The table lists the band gap, volume per atom and elastic constant C13 of 13 crystals that contain gallium, as calculated at the r2SCAN level with the unnamed plane-wave code. The mean atomic mass was determined from the formula of each crystal, not from the calculations.

| crystal | structure | band gap (eV) | volume per atom (Å³) | C13 (GPa) | mean atomic mass (u) |
|---|---|---|---|---|---|
| Al2GaBiAs2 | P3m1 | 0.0 | 25.753 | 30 | 80.42 |
| GaIn5SbN5 | P3m1 | 0.0 | 17.602 | 31 | 69.63 |
| MgGa2Se4 | I-4 | 2.5 | 25.605 | 32 | 68.52 |
| GaIn5P6 | P31m | 1.2 | 24.755 | 36 | 69.14 |
| Ga3BiAs2 | I-4m2 | 0.0 | 25.609 | 41 | 94.67 |
| GaInSe3 | R32 | 0.0 | 23.679 | 43 | 84.29 |
| Ga2CS | P6_3/mmc | 0.0 | 13.106 | 50 | 45.88 |
| GaAgSe2 | I-42d | 0.8 | 24.873 | 50 | 83.88 |
| Lu2Ga8Cu | P4/mmm | 0.0 | 17.561 | 54 | 88.30 |
| AlGaAg2S4 | I-4 | 2.0 | 21.369 | 60 | 55.09 |
| ScGaO3 | R3c | 4.7 | 10.602 | 117 | 32.54 |
| GaInO3 | R32 | 2.4 | 11.146 | 129 | 46.51 |
| AlGaTeO6 | P-42_1m | 2.5 | 9.989 | 145 | 35.59 |

The highest elastic constant C13 in the table is found for AlGaTeO6 (145 GPa), and the lowest for Al2GaBiAs2 (30 GPa). The volume per atom and the elastic constant C13 are found to change in opposite directions in most cases. Not every pair fits. For GaAgSe2 the volume per atom is 24.873 Å³ and the elastic constant C13 is 50 GPa. For GaIn5SbN5 they are 17.602 Å³ and 31 GPa. The elastic constant C13 of GaAgSe2 is higher, although its volume per atom is larger.